The following 9 crystals of space group P6_3/mmc were calculated with revPBE+D3(BJ) in CP2K 2026.2, and the table gives their band gap, mean nearest-neighbour distance and density.

| crystal | band gap (eV) | mean nearest-neighbour distance (Å) | density (g/cm³) |
|---|---|---|---|
| InTe | 0.28 | 2.82 | 5.76 |
| AlInO3 | 2.31 | 1.94 | 5.73 |
| InSe | 0.43 | 2.66 | 5.54 |
| AlInSe3 | 0.00 | 2.54 | 5.31 |
| GaSe | 0.88 | 2.46 | 5.13 |
| GaS | 1.44 | 2.34 | 4.07 |
| AlInS3 | 1.33 | 2.40 | 3.94 |
| AlN | 3.74 | 1.88 | 3.60 |
| C | 3.90 | 1.53 | 3.56 |

The mean nearest-neighbour distance ranges from 1.53 Å for C to 2.82 Å for InTe. Crystals with a larger band gap tend to have a smaller mean nearest-neighbour distance, though not in every case. InTe and AlInSe3 do not follow this tendency. InTe has the larger band gap (0.28 eV against 0.00 eV), but its mean nearest-neighbour distance (2.82 Å) is larger than that of AlInSe3 (2.54 Å). For the series AlInO3 1.94 Å, AlInS3 2.40 Å, AlInSe3 2.54 Å, in which only one element changes down its group, each step raises the mean nearest-neighbour distance.